### Comparing crystals that contain germanium by mean nearest-neighbour distances

Using PBE in VASP 6.6.1, we calculated the mean nearest-neighbour distances of 15 crystals that contain germanium, and the results are collected in the table below. The figure for mean atomic mass is no product of the calculations: the formula fixes it.

| crystal | mean atomic mass (u) | mean nearest-neighbour distance (Å) |
|---|---|---|
| Si6GeSnO16 (Fmmm) | 25.66 | 1.81 |
| Si2GeC (R3m) | 35.20 | 2.04 |
| ZrHfGe2O8 (P-4m2) | 45.25 | 1.96 |
| Si10Ge5Sn (P1) | 47.67 | 2.40 |
| Si7Ge2Sn2C (Cm) | 49.27 | 2.27 |
| Hf4SiGe3O16 (P-43m) | 50.66 | 1.76 |
| Ge3SeS5 (C2) | 50.80 | 2.26 |
| V3Ge2Sn2C3 (P3m1) | 57.15 | 2.12 |
| TiGe (NiAs type) | 60.25 | 2.63 |
| Zr2Si3Ge5 (R3m) | 62.99 | 2.49 |
| TiVGe4 (F222) | 64.89 | 2.61 |
| Fe3Mo3Ge2 (Pmmm) | 75.08 | 2.62 |
| Pd2Ir2Si3Ge (Pm) | 94.27 | 2.44 |
| GeSb (P4/mmm) | 97.19 | 2.93 |
| PdPtGe2 (Pmc2_1) | 111.69 | 2.51 |

- On the whole, crystals with a larger mean nearest-neighbour distance also have a higher mean atomic mass, though the rule is not strict.
- The comparison of TiGe with Pd2Ir2Si3Ge goes against the trend. With 2.63 Å to 2.44 Å, TiGe has the larger mean nearest-neighbour distance, but with 60.25 u to 94.27 u, its mean atomic mass is the lower of the two.
- A similar mean nearest-neighbour distance need not mean a similar mean atomic mass. Si10Ge5Sn and Pd2Ir2Si3Ge are all but level on mean nearest-neighbour distance, at 2.40 Å and 2.44 Å, but their mean atomic mass comes to 47.67 u and 94.27 u respectively.